### Maximum shift of a host atom and defect formation energy across fluorine interstitials

The rows hold 21 fluorine interstitials. Their maximum shift of a host atom and defect formation energy are calculated values, obtained with SevenNet-0 in SevenNet 0.13.0.

```
crystal	crystal structure	defect	max. shift of a host atom (Å)	defect formation energy (eV)
SnO2	P4_2/mnm	F interstitial, cell of 25 atoms	0.451	0.8
PbF2	Pnma	F interstitial, cell of 25 atoms	1.301	2.8
Si5Sn3	Pmm2	F interstitial, cell of 33 atoms	0.059	-2.0
GaN	wurtzite	F interstitial, cell of 37 atoms	0.117	0.4
LiAlO2	R-3m	F interstitial, −0.75% biaxial strain in the (0001) plane, cell of 29 atoms	0.181	1.1
Al2O3	C2/m	F interstitial, cell of 31 atoms	0.494	0.4
Mg3Sb2	P-3m1	F interstitial, cell of 31 atoms	0.633	-4.0
ScGa2N3	P6_3mc	F interstitial, cell of 49 atoms	0.119	-2.0
AlIn2P3	P3m1	F interstitial, cell of 25 atoms	0.261	-2.7
Si5Sn	I-4m2	F interstitial, cell of 31 atoms	0.068	-1.6
Si2Ge	P-3m1	F interstitial, cell of 25 atoms	0.188	-1.8
GaIn3O6	R3	F interstitial, cell of 41 atoms	0.189	-0.1
BeO	wurtzite	F interstitial, cell of 37 atoms	1.111	2.9
CdF2	fluorite	F interstitial, cell of 25 atoms	0.126	0.5
SiC	P6_3mc	F interstitial, cell of 33 atoms	0.080	1.2
CaGa2S4	Cccm	F interstitial, cell of 29 atoms	0.643	-1.7
Li3BrCl2	P3m1	F interstitial, cell of 37 atoms	0.529	-2.3
Zn2CdTe3	P3m1	F interstitial, cell of 25 atoms	0.497	-2.3
GaInP2	P-4m2	F interstitial, cell of 33 atoms	0.149	-1.1
Li2TaNbO6	R3	F interstitial, cell of 41 atoms	0.250	0.3
CdHgS2	R3m	F interstitial, cell of 29 atoms	0.184	-1.8
```

The defect formation energy of the F interstitial in BeO is the highest here, at 2.9 eV. That of the F interstitial in Mg3Sb2 is the lowest, at -4.0 eV. In this table the defect formation energy neither rises nor falls with the maximum shift of a host atom in any clear way. The mean defect formation energy is 0.9 eV for the 6 crystals that contain oxygen, and -1.2 eV for the rest. Compare the F interstitial in LiAlO2 (maximum shift of a host atom 0.181 Å, defect formation energy 1.1 eV) with the F interstitial in CdHgS2 (maximum shift of a host atom 0.184 Å, defect formation energy -1.8 eV). The maximum shift of a host atom is nearly equal, the defect formation energy is not. The energies are for neutral defects, with atoms exchanged with the pure elements.